**Mean nearest-neighbour distance and density for crystals that contain copper**

I calculated the mean nearest-neighbour distance and density of 9 crystals that contain copper with SevenNet-0, using SevenNet 0.13.0, and put the results in the table below. The mean atomic mass column comes straight from the chemical formula, not from the calculations.

```
crystal     structure  mean nearest-neighbour distance (Å)  mean atomic mass (u)  density (g/cm³)
CuAuSn4Bi4         C2                               2.8652                 157.1            9.329
Hf2CoCu        P4/mmm                               2.7605                 119.9           12.313
In2Cu3Sn         Amm2                               2.6990                  89.8            8.027
LaCu2Ge2       I4/mmm                               2.6349                  82.3            7.435
Al4NiCu2Ir       Cmmm                               2.5491                  60.7            7.647
Co2NiCu4Pt       P4mm                               2.4910                  78.2           10.884
La4InCuO8        C2/m                               2.1939                  61.6            6.684
MgAl4CuO8       F-43m                               1.9367                  23.1            3.941
GaCuO2           R-3m                               1.9041                  41.3            6.050
```

Crystals with a larger mean nearest-neighbour distance mostly have a higher mean atomic mass as well, though not in every case. I'd point to Al4NiCu2Ir and Co2NiCu4Pt as one exception. The mean nearest-neighbour distance is 2.5491 Å for Al4NiCu2Ir and 2.4910 Å for Co2NiCu4Pt, while the mean atomic mass is 60.7 u for Al4NiCu2Ir and 78.2 u for Co2NiCu4Pt, so the mean atomic mass of Al4NiCu2Ir is lower despite its larger mean nearest-neighbour distance. Of all the entries, CuAuSn4Bi4 comes out with the largest mean nearest-neighbour distance (2.8652 Å), while the smallest mean nearest-neighbour distance belongs to GaCuO2 (1.9041 Å).